For 8 crystals that contain zinc, the table gives the mean nearest-neighbour distance and formation energy as calculated with LAK in VASP.

```
crystal           mean nearest-neighbour distance (Å)  formation energy (eV/atom)
CsZnP (P-6m2)                                  2.8685                     -0.5694
ZnGeO3 (R3c)                                   1.9064                     -1.7994
HfZnP2 (R3m)                                   2.4563                     -0.5864
K2ZnH4 (I4/mmm)                                2.1244                     -0.2401
BaZnSbF (P4/nmm)                               2.7369                     -2.0167
ZnSnP2 (P-4m2)                                 2.4497                     -0.3095
ZnAlGaSe4 (I-4)                                2.4333                     -0.8869
ZnIn2SnN4 (Pm)                                 2.0910                     -0.1386
```

The data show no clear connection between the mean nearest-neighbour distance and the formation energy. In the table, the highest formation energy belongs to ZnIn2SnN4 (-0.1386 eV/atom) and the lowest formation energy to BaZnSbF (-2.0167 eV/atom).